For 12 crystals of space group I-4m2, the density, volume per atom and minimum direct gap were calculated with r2SCAN+D3(BJ) using GPAW and are given below.

\begin{tabular}{lrrr}
\hline
crystal & density (g/cm³) & volume per atom (Å³) & minimum direct gap (eV) \\
\hline
In2TlP3 & 5.628 & 25.9 & 0.44 \\
Ga3SbAs2 & 5.454 & 24.4 & 0.59 \\
In3As2P & 5.376 & 27.0 & 0.46 \\
Ga3As2P & 4.954 & 21.8 & 1.47 \\
Ga3SbP2 & 4.783 & 22.7 & 0.92 \\
AlGa2As2P & 4.405 & 21.8 & 1.86 \\
Al2InAs2P & 4.131 & 23.4 & 1.75 \\
Al2GaAs2P & 3.862 & 21.8 & 1.86 \\
Al2BAs2P & 3.624 & 18.8 & 1.34 \\
AlGa2P3 & 3.532 & 20.3 & 2.11 \\
Al3As2P & 3.316 & 21.8 & 2.18 \\
Al2GaP3 & 2.949 & 20.3 & 2.19 \\
\hline
\end{tabular}

- As a rule, crystals whose density is higher also have a larger volume per atom.
- One departure is seen for Ga3As2P, whose density of 4.954 g/cm³ is higher than the 4.131 g/cm³ of Al2InAs2P, while its volume per atom of 21.8 Å³ is smaller than the 23.4 Å³ of Al2InAs2P.
- The density of a crystal equals its mean atomic mass divided by its volume per atom. If these are given in u and Å³, multiplication by 1.6605 converts the result to g/cm³.
- Among the crystals listed, In3As2P has the largest volume per atom, at 27.0 Å³, and Al2BAs2P the smallest, at 18.8 Å³.